Calculated volume per atom and density of crystals that contain calcium

We calculate volume per atom and density for 7 crystals that contain calcium with PBEsol, using VASP 6.6.1, and list them below. The atomic mass column needs no calculation. Each value derives from the formula.

| crystal | structure | volume per atom (Å³) | density (g/cm³) | mean atomic mass (u) |
|---|---|---|---|---|
| Ca2MgWO6 | P2_1/c | 11.52 | 5.5 | 38.4 |
| CaHfAu10 | P6/mmm | 19.47 | 15.6 | 182.4 |
| Sr5CaGeSnO2 | Amm2 | 25.08 | 4.6 | 70.2 |
| CaGa2 | P6_3/mmc | 20.42 | 4.9 | 59.8 |
| Ba2CaReS6 | I4/m | 23.96 | 4.8 | 69.3 |
| SrCaTi2O6 | Amm2 | 11.68 | 4.5 | 31.9 |
| CaCd5O6 | P-62m | 15.45 | 6.3 | 58.2 |

The largest volume per atom belongs to Sr5CaGeSnO2 (25.08 Å³), the smallest to Ca2MgWO6 (11.52 Å³). A higher mean atomic mass mostly goes with a larger volume per atom. Exceptions exist, among them CaHfAu10 and Ba2CaReS6. The mean atomic mass of CaHfAu10 is higher (182.4 u versus 69.3 u), while its volume per atom is smaller (19.47 Å³ versus 23.96 Å³).